## Calculated minimum direct gaps of crystals that contain silicon

Calculated values of the minimum direct gaps are reported for 9 crystals that contain silicon. The unnamed code was used throughout, with r2SCAN as the method. Prior to these calculations, all structures were relaxed at the PBEsol level. Unlike the other columns, the mean atomic mass is determined by the composition alone and was not calculated.

```
crystal       structure  minimum direct gap (eV)  mean atomic mass (u)
OsSi              P2_13                      0.7                   109
Si4Ge7Sn             Cm                      0.3                    62
V3Co3Si2GeSn         Pm                      0.3                    58
HfSiC2               Cm                      1.1                    58
ZrCd2SiO6         Fm-3m                      0.7                    44
TiCd2SiO6         Fm-3m                      1.3                    40
HfSi2O6            C222                      5.8                    37
SiGe3O8            C2/m                      3.0                    31
TiSiN2O              Cc                      2.9                    24
```

- Averaged over the 5 crystals that contain oxygen, the minimum direct gap is 2.7 eV. For the rest of the table, the average is 0.6 eV.
- A tendency for the mean atomic mass to be lower in crystals whose minimum direct gap is larger can be seen in the table.
- This tendency does not hold for OsSi and V3Co3Si2GeSn. Although OsSi has the larger minimum direct gap of the two (0.7 eV against 0.3 eV), its mean atomic mass, 109 u, is higher than that of V3Co3Si2GeSn, 58 u.

These calculations do not reveal whether each of the crystals can be produced. Several of them have so far been described only on paper.